We calculated the degree of spin polarisation near the Fermi level and density of states near the Fermi level of 17 crystals of four elements with PBEsol, using SIESTA 5.4.2, and collect the results in the table below. The column for the mean atomic mass contains values derived from the chemical formulae, not from the calculations.

```
crystal             mean atomic mass (u)  degree of spin polarisation (%)  DOS within 0.2 eV of the Fermi level (states/eV per atom)
CaY2CrO6 (R-3)                      36.6                           100.00                                                        0.5
Ba2SrRuO6 (R-3)                     55.9                            85.37                                                        0.6
Na2CdFeAs2 (P-4m2)                  60.7                            66.35                                                        0.7
BaHfFe2O6 (P4/mmm)                  52.4                            60.73                                                        0.5
ZnCo3NiCu3 (P-6m2)                  61.4                            53.05                                                        0.8
Fe4CoNiPt2 (Amm2)                   91.4                            52.93                                                        1.0
ZnCd2CuO4 (P3m1)                    52.2                            44.75                                                        0.5
ScInNiO4 (I4mm)                     40.4                            44.47                                                        0.3
La2MnAlO6 (P4/mmm)                  45.6                            38.68                                                        0.2
ScCrInC (P-6m2)                     55.9                            36.24                                                        0.8
Sr2CrFeSe6 (Fm-3m)                  75.7                            18.03                                                        0.9
Co3Sn2IN (R3m)                      79.3                            11.69                                                        0.7
Sr2ZrRuO6 (P4/mmm)                  46.4                             6.58                                                        0.4
Zr3Co3SiGe2 (P-6)                   69.3                             4.37                                                        0.7
HfTiCrN3 (I4mm)                     53.4                             3.30                                                        0.4
FeCo2NiB4 (Amm2)                    34.5                             3.12                                                        0.4
Hf3Co3SiGe2 (P-6)                   98.4                             0.14                                                        0.7
```

Across the crystals listed, the mean atomic mass gives no reliable indication of the degree of spin polarisation near the Fermi level. The mean degree of spin polarisation near the Fermi level is 54.37 % among the 7 crystals that contain oxygen and 24.92 % among the remaining ones.

Calculations of this kind do not show whether all of these crystals can be made, and some of them exist only on paper.